The table below lists the ionisation energy and band gap of 14 films that contain oxygen, all calculated with r2SCAN in VASP. The geometries come from an earlier relaxation with PBEsol.

| crystal | crystal structure | film | ionisation energy (eV) | band gap (eV) |
|---|---|---|---|---|
| NbNO(010) | P2_1/c | 5.0 Å | 3.2 | 1.2 |
| Bi2O3(0001) | R-3c | 9.2 Å | 4.1 | 2.4 |
| La3YO6(010) | Cm | 7.7 Å | 4.3 | 3.4 |
| MgHfTiO5(001) | C2/m | 10.1 Å | 5.9 | 2.2 |
| SiGeN2O(010) | Cm | 8.9 Å | 6.8 | 2.4 |
| Y6Sc3Al3Se4O14(11-20) | – | 8 Å, Se at the surface | 7.1 | 2.9 |
| TaNO(001) | P2_1/c | 10.2 Å | 7.2 | 2.1 |
| SnO2(10-10) | P3_121 | 7.6 Å | 7.2 | 1.8 |
| TiO2(001) | Pbcn | 9.8 Å | 7.3 | 2.9 |
| TaInO4(010) | P2/c | 5.8 Å | 7.5 | 3.5 |
| ZrO2(100) | – | 8 Å, O at the surface | 7.6 | 4.0 |
| MgGeO3(100) | C2/m | 6.2 Å | 8.3 | 4.2 |
| SnSiO4(010) | Pc | 10.7 Å | 8.3 | 3.3 |
| SiO2(001) | P4_12_12 | 8.8 Å | 8.4 | 4.2 |

In most cases, the crystals with a larger band gap also show a higher ionisation energy. Counterexample: La3YO6(010), band gap 3.4 eV, ionisation energy 4.3 eV, against TaNO(001), band gap 2.1 eV, ionisation energy 7.2 eV. The band gap is larger for La3YO6(010), the ionisation energy lower. Splitting the table, the 3 entries that contain nitrogen come out at a mean band gap of 1.9 eV, compared with 3.2 eV for the remainder.